Films that contain germanium: surface energy and mean nearest-neighbour distance

Below are surface energy and mean nearest-neighbour distance for 13 films that contain germanium. Every value comes from SevenNet-l3i5 calculations done in SevenNet.

```
crystal,crystal structure,film,surface energy (J/m²),mean nearest-neighbour distance (Å)
NiPdGe(001),P4/nmm,18.6 Å,1.174,2.4483
GeO2(100),rutile,8.9 Å,0.787,1.8723
HfGeO4(001),I4_1/a,7.9 Å,0.893,1.8485
NiPtGe2(010),P2_1/m,7.3 Å,0.975,2.3865
Hf3Co2Ge3(001),Cmcm,19.7 Å,1.360,2.4927
Li2GeO3(100),Cmc2_1,9.6 Å,0.563,1.8127
NiPtSiGe(010),P2_1/m,5.3 Å,1.234,2.3357
Ge3N4(0001),P6_3/m,6.2 Å,1.918,1.7926
Ge2SnN4(010),P2_1/m,4.8 Å,1.708,1.8599
RuGeO4(010),Cmmm,9.5 Å,1.189,1.9133
Ge2TeS(010),Cm,10.1 Å,0.271,2.5165
ZnRu2Ge(110),P4/mmm,4.2 Å,1.445,2.6866
W3Si5Ge(010),Fmm2,13.8 Å,1.689,2.5657
```

Looking down the mean nearest-neighbour distance column, the values run from 1.7926 Å for Ge3N4(0001) to 2.6866 Å for ZnRu2Ge(110). Knowing the mean nearest-neighbour distance of a crystal here says little about its surface energy. Similar mean nearest-neighbour distance does not mean similar surface energy here. HfGeO4(001) (1.8485 Å) and Ge2SnN4(010) (1.8599 Å) reach 0.893 J/m² and 1.708 J/m² respectively.